### Minimum optical phonon frequency and lattice parameter a of crystals with the half-Heusler structure

Calculated minimum optical phonon frequency and lattice parameter a of 15 crystals with the half-Heusler structure are given below. Method: LDA. Program: VASP.

<table>
<tr><th>crystal</th><th>min. optical phonon at Γ (cm⁻¹)</th><th>a (Å)</th></tr>
<tr><td>FeSiAs</td><td>233</td><td>5.46</td></tr>
<tr><td>NiPtSi</td><td>196</td><td>5.52</td></tr>
<tr><td>GaNiAs</td><td>177</td><td>5.62</td></tr>
<tr><td>NiGeAs</td><td>156</td><td>5.70</td></tr>
<tr><td>CeSO</td><td>149</td><td>5.97</td></tr>
<tr><td>CaClF</td><td>135</td><td>6.03</td></tr>
<tr><td>ZrPtSi</td><td>218</td><td>6.05</td></tr>
<tr><td>AlAgGe</td><td>118</td><td>6.07</td></tr>
<tr><td>CeSeO</td><td>74</td><td>6.18</td></tr>
<tr><td>MgPtSb</td><td>141</td><td>6.23</td></tr>
<tr><td>MgCdGe</td><td>142</td><td>6.31</td></tr>
<tr><td>SrClF</td><td>119</td><td>6.35</td></tr>
<tr><td>PbClF</td><td>52</td><td>6.41</td></tr>
<tr><td>CeTeO</td><td>−127</td><td>6.57</td></tr>
<tr><td>BaClF</td><td>105</td><td>6.74</td></tr>
</table>

Of the crystals listed, FeSiAs has the highest minimum optical phonon frequency and CeTeO the lowest. In most cases, the larger the lattice parameter a, the lower the minimum optical phonon frequency.

ZrPtSi and NiGeAs depart from this. The lattice parameter a of ZrPtSi is larger (6.05 Å against 5.70 Å), but its minimum optical phonon frequency is higher (218 cm⁻¹ against 156 cm⁻¹). The series CeSO 149 cm⁻¹, CeSeO 74 cm⁻¹, CeTeO −127 cm⁻¹ replaces one element by the next below it in its group. The minimum optical phonon frequency falls at each step. The mean minimum optical phonon frequency is 32 cm⁻¹ among the 3 crystals that contain oxygen and 149 cm⁻¹ among the others.

Where the table gives a negative phonon frequency, that frequency is imaginary, and the structure is not stable in this configuration.